## Calculated minimum direct gaps of crystals that contain tin

Using HSE06@PBE in GPAW, we obtain the minimum direct gaps of 7 crystals that contain tin. The table below lists the results. For the structures, we rely on a prior relaxation with PBEsol. We take the mean atomic mass directly from the formula rather than from the calculations.

```
crystal              minimum direct gap (eV)  mean atomic mass (u)
SnPb4Te5 (C2/m)                        0.751                   159
Si3Sn (R3)                             1.061                    51
GeSnSeS (Pmc2_1)                       1.371                    76
Tl2SnAs2S6 (P-3)                       1.876                    79
KLuSn2O6 (P4/mmm)                      3.895                    55
Zr2HfSnO8 (Amm2)                       4.650                    51
Na2SiSnCO7 (P2_1/m)                    5.151                    26
```

Na2SiSnCO7 has the largest minimum direct gap in the table, 5.151 eV, and SnPb4Te5 has the smallest, 0.751 eV. On the whole, the minimum direct gap falls as the mean atomic mass rises, with some exceptions. The tendency does not hold for Tl2SnAs2S6 and Si3Sn. With 79 u against 51 u, Tl2SnAs2S6 has the higher mean atomic mass, yet its minimum direct gap is larger: 1.876 eV against 1.061 eV.